The table lists the minimum direct gap, ionisation energy and electron affinity of 16 films with (100) faces, calculated with HSE06@PBE in GPAW. Prior relaxation of the structures used PBEsol.

```
crystal         crystal structure                     film  minimum direct gap (eV)  ionisation energy (eV)  electron affinity (eV)
RbGeCl3(100)               P2_1/m                   10.9 Å                     4.77                     6.5                    1.81
AlGaInN3(100)                P2_1                    4.9 Å                     1.94                     5.9                    4.00
HfSiO4(100)                P4/nbm                    7.5 Å                     6.01                     8.8                    2.85
NaBiS2(100)                  Fdd2                    9.9 Å                     1.50                     5.2                    3.76
Cd2PbS3(100)                 Imm2                    8.4 Å                     2.61                     5.5                    3.01
Al5As2P3(100)                Imm2                    3.9 Å                     2.91                     6.3                    3.48
Al2In2S5O(100)                 C2                   18.1 Å                     1.83                     6.3                    4.48
Al2GaN3(100)               Cmc2_1                    4.7 Å                     3.04                     6.3                    3.28
MgGe3SnO8(100)                  –  10 Å, Sn at the surface                     4.73                     6.9                    2.33
Ga3SbAs2(100)                  C2                   12.4 Å                     1.28                     5.1                    3.80
CsCNO(100)                   Pnma                   11.7 Å                     5.66                     6.8                    1.12
CdHgS2(100)                Pmn2_1                    6.2 Å                     2.55                     6.5                    4.02
Ba2ZrS4(100)               I4/mmm                    9.9 Å                     2.54                     5.2                    2.80
MgSiO3(100)                  C2/m                   15.5 Å                     5.13                     7.9                    2.83
Pb5TeSe4(100)                C2/m                    6.3 Å                     1.06                     5.0                    3.94
In3AsP2(100)                I-4m2                    6.3 Å                     1.66                     5.4                    4.38
```

A larger electron affinity mostly goes with a smaller minimum direct gap. The trend does not hold for Al2In2S5O(100) and Pb5TeSe4(100). Although the electron affinity of Al2In2S5O(100) is larger (4.48 eV versus 3.94 eV), its minimum direct gap, 1.83 eV, is larger than that of Pb5TeSe4(100), 1.06 eV. The comparison of Al2GaN3(100) with Ba2ZrS4(100) shows the same kind of deviation, as Al2GaN3(100) has a larger electron affinity, 3.28 eV compared with 2.80 eV, and nevertheless a larger minimum direct gap, 3.04 eV compared with 2.54 eV. The mean electron affinity is 4.29 eV among the 3 crystals that contain indium and 3.00 eV among the others. With similar electron affinities of 2.85 eV and 2.80 eV, HfSiO4(100) and Ba2ZrS4(100) still differ markedly in minimum direct gap: 6.01 eV against 2.54 eV.